## Defect formation energy, outward shift of the neighbours and density of states near the Fermi level across a set of point defects in crystals that contain titanium

We calculated the defect formation energy, outward shift of the neighbours and density of states near the Fermi level of 10 point defects in crystals that contain titanium with PBE, using the unnamed code. The results are shown in the table below.

| crystal | crystal structure | defect | defect formation energy (eV) | mean outward shift of neighbours (Å) | DOS within 0.4 eV of the Fermi level (states/eV per atom) |
|---|---|---|---|---|---|
| Hf2Ti4C3N3 | C2 | Ti vacancy (site 1 of 2), cell of 35 atoms | 5.2 | 0.11 | 0.235 |
| TiZn3AgP4 | P-43m | Ti vacancy, cell of 35 atoms | 4.4 | −0.10 | 0.532 |
| Ti2CoNiSi8 | Cmmm | Si-on-Ti antisite, cell of 24 atoms | 3.5 | 0.01 | 0.424 |
| Ti2Mo2CN | I-4m2 | Ti vacancy, cell of 29 atoms | 3.2 | −0.05 | 0.627 |
| Zr2HfTiSi4 | Pm | Si vacancy (site 1 of 4), cell of 31 atoms | 2.6 | −0.02 | 0.481 |
| TiAlNi2 | Heusler | Ni vacancy, cell of 31 atoms | 1.3 | −0.05 | 0.801 |
| ZrHfTi2W8 | P3m1 | W-on-Ti antisite (next to 3 Ti, 12 W and 1 Zr), cell of 36 atoms | 1.0 | 0.00 | 0.592 |
| Ti2Ta2NbC5 | Cm | Nb-on-Ti antisite (site 1 of 2), cell of 30 atoms | 0.8 | 0.02 | 0.316 |
| Hf2TiCN2 | Imm2 | Ti-on-Hf antisite (site 2 of 2), cell of 30 atoms | 0.1 | −0.03 | 0.321 |
| TiVW2O8 | Immm | V-on-W antisite, cell of 36 atoms | −1.2 | 0.01 | 0.392 |

There is a tendency in the table: where the outward shift of the neighbours is larger, the density of states near the Fermi level is usually lower. It is a tendency, not a strict law, so some crystals may not follow it. The Si-on-Ti antisite in Ti2CoNiSi8 does not follow this pattern. Its outward shift of the neighbours of 0.01 Å is larger than the −0.03 Å of the Ti-on-Hf antisite in Hf2TiCN2, yet its density of states near the Fermi level, 0.424 states/eV per atom, is higher than that of the Ti-on-Hf antisite in Hf2TiCN2 (0.321 states/eV per atom).

It helps to compare groups. Among the 4 crystals that contain carbon, the density of states near the Fermi level averages 0.375 states/eV per atom, whereas the remaining crystals average 0.537 states/eV per atom. Of all the crystals in the table, the Ni vacancy in TiAlNi2 has the highest density of states near the Fermi level, at 0.801 states/eV per atom, and the Ti vacancy in Hf2Ti4C3N3 has the lowest density of states near the Fermi level, at 0.235 states/eV per atom.